I calculated the electron–phonon coupling constant and Fermi velocity of 9 crystals that contain gallium with PBEsol, using the unnamed plane-wave code, and the values are collected below.

| crystal | structure | electron–phonon coupling λ | mean Fermi velocity (×10⁵ m/s) |
|---|---|---|---|
| AlGaCo2 | P4/mmm | 0.09 | 2.432 |
| AlGaCo2 | Heusler | 0.09 | 2.780 |
| NbGa3 | I4/mmm | 0.12 | 3.503 |
| TiGa2Ag | I-4m2 | 0.59 | 4.237 |
| AlGaNi2 | P4/mmm | 0.35 | 6.927 |
| ZrGa3 | I4/mmm | 0.28 | 7.348 |
| GaCuAg | P3m1 | 0.51 | 9.784 |
| GaAg | WC type | 0.51 | 11.721 |
| GaTe | rock salt | 0.61 | 11.817 |

At the top of the range in Fermi velocity is GaTe with 11.817 ×10⁵ m/s, at the bottom AlGaCo2 (P4/mmm) with 2.432 ×10⁵ m/s. The Fermi velocity and the electron–phonon coupling constant tend to go together: a higher Fermi velocity mostly comes with a larger electron–phonon coupling constant. An exception to this tendency: ZrGa3 has a Fermi velocity of 7.348 ×10⁵ m/s, above the 4.237 ×10⁵ m/s of TiGa2Ag, but its electron–phonon coupling constant (0.28) is smaller than that of TiGa2Ag (0.59).